Density, lattice parameter c and mean nearest-neighbour distance of crystals of space group I4/mcm from calculation

Using VASP with optB86b-vdW, we calculated the density, lattice parameter c and mean nearest-neighbour distance of 9 crystals of space group I4/mcm, and the results are collected in the table. Values of mean atomic mass follow from the formula alone.

| crystal | mean atomic mass (u) | density (g/cm³) | c (Å) | mean nearest-neighbour distance (Å) |
|---|---|---|---|---|
| PdPb2 | 174 | 12.288 | 5.85 | 2.963 |
| GaHgTe2 | 131 | 7.757 | 6.86 | 2.869 |
| CuSn2 | 100 | 7.923 | 5.58 | 2.847 |
| Al2Pt | 83 | 8.477 | 5.31 | 2.640 |
| Mn2P | 47 | 7.260 | 4.85 | 2.279 |
| TlS | 118 | 7.554 | 6.89 | 2.782 |
| InS | 73 | 4.890 | 6.62 | 2.712 |
| Al2Cu | 39 | 4.413 | 4.87 | 2.527 |
| GaInTe2 | 110 | 6.148 | 6.79 | 2.859 |

Among all entries, PdPb2 shows the largest mean nearest-neighbour distance (2.963 Å) and Mn2P the smallest (2.279 Å). In general, a higher mean atomic mass goes with a larger mean nearest-neighbour distance in this table. Al2Pt and InS run against this tendency: Al2Pt has the higher mean atomic mass of the two (83 u against 73 u), yet its mean nearest-neighbour distance is smaller (2.640 Å against 2.712 Å).